## Calculated minimum optical phonon frequency, density, transverse speed of sound and longitudinal speed of sound of crystals that contain ruthenium

Calculated minimum optical phonon frequency, density, transverse speed of sound and longitudinal speed of sound are tabulated for 15 crystals that contain ruthenium. Calculations were done with MACE-MPA-0 in MACE.

```
crystal,structure,min. optical phonon at Γ (cm⁻¹),density (g/cm³),transverse speed of sound (km/s),longitudinal speed of sound (km/s)
CoRuSi2,P2_1,135,7.44,4.01,7.120
Sr3Zr2RuO9,P4/mmm,-78,5.40,3.81,6.920
NiRu2,P4/nmm,98,11.04,3.67,6.534
CoRu,C2/m,131,10.76,3.45,6.286
IrRuSi2,Pmn2_1,86,10.36,3.42,6.140
Al6Cu2Ru,I4/mmm,100,4.36,3.02,5.879
GaRu2P,P2_1,112,9.14,2.87,5.397
PtIrRuW,Pmm2,92,18.91,2.85,5.403
LaRu3As2,P6/mmm,45,9.22,2.83,5.237
TiRuWN3,Pm,76,10.25,2.73,5.552
NbAlNiRu,P4mm,108,8.12,2.69,5.783
SrRu2PbO6,Fm-3m,-188,7.70,2.54,5.474
Ba2RuPbO6,C2/m,64,7.38,2.52,4.637
ZrRu2Mo,P4/mmm,46,9.80,2.47,5.304
Ta3NbRu4,I4/mmm,68,13.34,2.25,4.752
```

A tendency is seen: as the transverse speed of sound rises, the longitudinal speed of sound mostly rises with it. Against this trend, the longitudinal speed of sound of GaRu2P (5.397 km/s) is lower than that of NbAlNiRu (5.783 km/s), even though the transverse speed of sound of GaRu2P (2.87 km/s) is higher than that of NbAlNiRu (2.69 km/s). The longitudinal speed of sound ranges from 4.637 km/s for Ba2RuPbO6 to 7.120 km/s for CoRuSi2. A negative entry in the frequency table stands for an imaginary frequency, which shows that this form of the structure is not stable. Calculations like these leave open whether all of the crystals can be made. Some of them are only known on paper.